### Crystals of space group C2/c that contain oxygen: band gaps

This table covers 12 crystals of space group C2/c that contain oxygen. Their band gaps were calculated in VASP 6.6.1 at the SCAN level. Prior to these calculations, each structure was relaxed using r2SCAN. Mean atomic mass is set by the formula alone and is not a calculated quantity.

```
crystal    mean atomic mass (u)  band gap (eV)
CdSi2SnO6                 38.33          3.400
LuScTi2O7                 38.88          4.074
ZnSi2SnO6                 33.63          3.587
Cu2PbO2                   73.26          0.765
Al2SiO5                   20.26          6.832
NaNbO3                    32.78          4.108
LiNbO3                    29.57          3.997
CuSi2SnO6                 33.44          0.813
InCuO                     64.79          0.000
NaSbO2                    44.19          1.665
NaLiNb2O6                 31.17          4.146
MgSi2SnO6                 29.52          3.598
```

On the whole, entries whose mean atomic mass is higher show a smaller band gap. Despite a mean atomic mass of 38.88 u, higher than the 33.44 u of CuSi2SnO6, LuScTi2O7 has a band gap of 4.074 eV, which is larger than the 0.813 eV of CuSi2SnO6. NaNbO3 is another exception: its mean atomic mass of 32.78 u is higher than the 29.52 u of MgSi2SnO6, yet its band gap of 4.108 eV is larger than the 3.598 eV of MgSi2SnO6. For the 3 crystals that contain copper, the mean band gap is 0.526 eV, compared with 3.934 eV for all other entries.